**Table of volume per atom, Debye temperature and bulk modulus for crystals that contain thallium**

We calculated the volume per atom, Debye temperature and bulk modulus of 13 crystals that contain thallium with r2SCAN. The calculations were run in VASP 6.6.1, and the results are collected in the table below.

```
crystal,volume per atom (Å³),elastic Debye temperature (K),bulk modulus (GPa)
KTlI2 (P-3m1),44.454,105.36,14
TlI (CsCl type),38.222,108.27,20
KTlBr2 (P-3m1),36.752,123.00,18
InTlTe2 (I4/mcm),34.112,139.47,23
TlAgSe (Pnma),24.765,141.31,45
LaTlTe2 (R-3m),38.309,159.95,31
TlCuTe2 (P-4m2),31.535,164.30,44
GaTlSb2 (P-4m2),32.909,189.84,43
LaTlS2 (R-3m),29.357,213.14,44
Lu3TlC (Pm-3m),21.583,315.28,95
Y3TlP4 (Pm-3m),23.157,339.00,84
Y3TlC (Pm-3m),23.668,368.20,83
TlMo3N (Pm-3m),14.634,444.93,245
```

The highest bulk modulus in the table belongs to TlMo3N (245 GPa). The lowest bulk modulus belongs to KTlI2 (14 GPa). As a rule, crystals with a larger volume per atom have a lower bulk modulus, though the tendency is not strict. Compare LaTlTe2 with KTlBr2: the volume per atom of LaTlTe2 is larger (38.309 Å³ against 36.752 Å³), while its bulk modulus is higher (31 GPa against 18 GPa). This runs against the tendency.